Crystals that contain arsenic: bulk modulus, shear modulus and mean nearest-neighbour distance

The table below gives the bulk modulus, shear modulus and mean nearest-neighbour distance for 8 crystals that contain arsenic. All numbers come from LAK calculations run in VASP.

```json
[
  {"crystal": "Al4As3P", "structure": "P-43m", "bulk modulus (GPa)": 78, "shear modulus (GPa)": 50.35, "mean nearest-neighbour distance (Å)": 2.43},
  {"crystal": "Al4As3P", "structure": "Pmm2", "bulk modulus (GPa)": 77, "shear modulus (GPa)": 50.07, "mean nearest-neighbour distance (Å)": 2.43},
  {"crystal": "GaAs", "structure": "zinc blende", "bulk modulus (GPa)": 67, "shear modulus (GPa)": 47.11, "mean nearest-neighbour distance (Å)": 2.49},
  {"crystal": "Al2InAsP2", "structure": "P3m1", "bulk modulus (GPa)": 76, "shear modulus (GPa)": 45.64, "mean nearest-neighbour distance (Å)": 2.45},
  {"crystal": "Al4SbAs3", "structure": "Pmm2", "bulk modulus (GPa)": 66, "shear modulus (GPa)": 43.78, "mean nearest-neighbour distance (Å)": 2.51},
  {"crystal": "InAs", "structure": "zinc blende", "bulk modulus (GPa)": 52, "shear modulus (GPa)": 26.48, "mean nearest-neighbour distance (Å)": 2.69},
  {"crystal": "Ca3SbAs", "structure": "Pmm2", "bulk modulus (GPa)": 31, "shear modulus (GPa)": 16.69, "mean nearest-neighbour distance (Å)": 3.02},
  {"crystal": "K2Ca2BiAs", "structure": "P4mm", "bulk modulus (GPa)": 22, "shear modulus (GPa)": 11.93, "mean nearest-neighbour distance (Å)": 3.20}
]
```

Crystals with a higher bulk modulus tend to have a smaller mean nearest-neighbour distance. This is a general trend and not a strict rule.